Overview of minimum direct gaps for crystals of space group P2_1/c

Below are 13 crystals of space group P2_1/c with their minimum direct gaps, as calculated in GPAW 26.7.0 with HSE06@PBE. These calculations start from structures that had already been relaxed with LDA. The mean atomic mass is not a calculated result. It follows directly from the formula.

| crystal | mean atomic mass (u) | minimum direct gap (eV) |
|---|---|---|
| SiTe2O6 | 42.14 | 5.2 |
| SiS2O6 | 20.91 | 7.0 |
| ZrO2 | 41.07 | 5.7 |
| ZrHfO4 | 55.62 | 5.8 |
| Sr2ZnWO6 | 52.05 | 5.1 |
| SrSnS2 | 67.61 | 1.8 |
| TaNO | 70.32 | 3.5 |
| SnAs2O7 | 38.05 | 4.0 |
| WAs2O7 | 44.57 | 4.2 |
| BaSnS2 | 80.04 | 2.5 |
| PdPtSe2S2 | 87.26 | 1.5 |
| Ba3Sn2As4 | 105.46 | 1.3 |
| HfO2 | 70.16 | 6.0 |

The largest minimum direct gap in the table belongs to SiS2O6 (7.0 eV), the smallest minimum direct gap to Ba3Sn2As4 (1.3 eV). There is a rough trend that the mean atomic mass is lower where the minimum direct gap is larger. HfO2 and SnAs2O7 go the other way. Although the minimum direct gap of HfO2 (6.0 eV) is larger than that of SnAs2O7 (4.0 eV), the mean atomic mass of HfO2 (70.16 u) is higher than that of SnAs2O7 (38.05 u). Averaged over the 9 crystals that contain oxygen, the minimum direct gap is 5.2 eV. For the rest it is 1.8 eV.